Crystals of space group Pm-3m: bulk modulus and elastic constant C44

The table lists the bulk modulus and elastic constant C44 of 14 crystals of space group Pm-3m. All values were calculated with PET-OMat-S in UPET.

| crystal | bulk modulus (GPa) | C44 (GPa) |
|---|---|---|
| MgNi3C | 177 | 46.97 |
| Bi | 44 | 10.07 |
| LiNi3C | 170 | 38.09 |
| Cr4C3N | 217 | 97.90 |
| La3InB | 43 | 18.58 |
| RhRu3N | 275 | 128.76 |
| Sc3MoN | 113 | 57.56 |
| Mn3GaC | 155 | 62.53 |
| YRh3B | 180 | 80.08 |
| Sc3InB | 76 | 42.64 |
| HfTa3C4 | 290 | 150.85 |
| GaFe3N | 142 | 104.92 |
| Ti3CdC | 141 | 88.41 |
| LiCo3C | 168 | 58.20 |

Crystals with a higher bulk modulus tend to have a higher elastic constant C44. The trend is not strict. MgNi3C and Ti3CdC run against this trend. MgNi3C has the higher bulk modulus (177 GPa against 141 GPa). Yet its elastic constant C44 is lower, at 46.97 GPa against 88.41 GPa. LiNi3C and Sc3MoN form another exception. The bulk modulus of LiNi3C (170 GPa) is higher than that of Sc3MoN (113 GPa). The elastic constant C44 of LiNi3C (38.09 GPa) is, however, lower than that of Sc3MoN (57.56 GPa). Of all crystals listed, HfTa3C4 has the highest bulk modulus (290 GPa). La3InB has the lowest bulk modulus (43 GPa).